Elastic constant C33, basal-plane product of resistivity and mean free path, basal-plane Drude plasma energy and mean nearest-neighbour distance for a set of crystals of space group I4mm

The table below lists the elastic constant C33, basal-plane product of resistivity and mean free path, basal-plane Drude plasma energy and mean nearest-neighbour distance of 6 crystals of space group I4mm. All values were calculated with r2SCAN in the unnamed plane-wave code.

| crystal | C33 (GPa) | basal-plane product of resistivity and mean free path (×10⁻¹⁶ Ω m²) | basal-plane Drude plasma energy (eV) | mean nearest-neighbour distance (Å) |
|---|---|---|---|---|
| Ti2NbC2N | 573.77 | 8.5 | 6.253 | 2.1276 |
| Ti2VC2N | 549.49 | 8.2 | 5.526 | 2.0980 |
| HfTi2C2N | 571.75 | 13.1 | 4.934 | 2.1243 |
| ScIrSi3 | 268.46 | 20.2 | 4.166 | 2.4403 |
| TiAlIr | 196.92 | 15.6 | 3.045 | 2.6208 |
| TiAlRu | 216.94 | 30.9 | 2.367 | 2.6111 |

The basal-plane Drude plasma energy and the elastic constant C33 tend to go together in this table: a higher basal-plane Drude plasma energy usually comes with a higher elastic constant C33. Ti2VC2N and HfTi2C2N go against this trend. Ti2VC2N has the higher basal-plane Drude plasma energy of the two (5.526 eV against 4.934 eV), yet its elastic constant C33 (549.49 GPa) is lower than that of HfTi2C2N (571.75 GPa).